**Films that contain sodium: minimum direct gap and ionisation energy**

For 11 films that contain sodium we calculated minimum direct gap and ionisation energy with LDA, using SIESTA 5.4.2, and collected the results in the table. The geometries were taken from an earlier relaxation with PBEsol.

| crystal | crystal structure | film | minimum direct gap (eV) | ionisation energy (eV) |
|---|---|---|---|---|
| NaSi2N3(110) | Cmc2_1 | 9.5 Å | 3.5 | 4.585 |
| Na2SO4(010) | Fddd | 9.8 Å | 4.4 | 6.691 |
| K4NaCl5(010) | Immm | 9.2 Å | 5.0 | 6.251 |
| Na3LiS4(11-20) | P-6m2 | 8.6 Å | 1.2 | 4.177 |
| NaLi5P2(11-20) | P3m1 | 8.6 Å | 1.0 | 3.416 |
| NaLiS2(010) | C2/m | 11.4 Å | 1.2 | 4.712 |
| NaAgBrCl(11-20) | R3m | 6.1 Å | 2.6 | 5.404 |
| NaNbO3(11-20) | R3c | 5.5 Å | 3.3 | 5.931 |
| CsNa3O2(100) | C2/m | 20.1 Å | 1.4 | 2.683 |
| NaLi2H3(10-10) | P-3m1 | 10.5 Å | 2.8 | 3.523 |
| K3Na2Cl5(100) | Immm | 8.3 Å | 4.3 | 5.719 |

The ionisation energy ranges from 2.683 eV for CsNa3O2(100) up to 6.691 eV for Na2SO4(010). The minimum direct gap and the ionisation energy tend to rise together: a larger minimum direct gap usually comes with a higher ionisation energy. The tendency does not hold for NaLi2H3(10-10) and NaLiS2(010). The minimum direct gap of NaLi2H3(10-10) is larger, at 2.8 eV against 1.2 eV, but its ionisation energy is lower: 3.523 eV against 4.712 eV.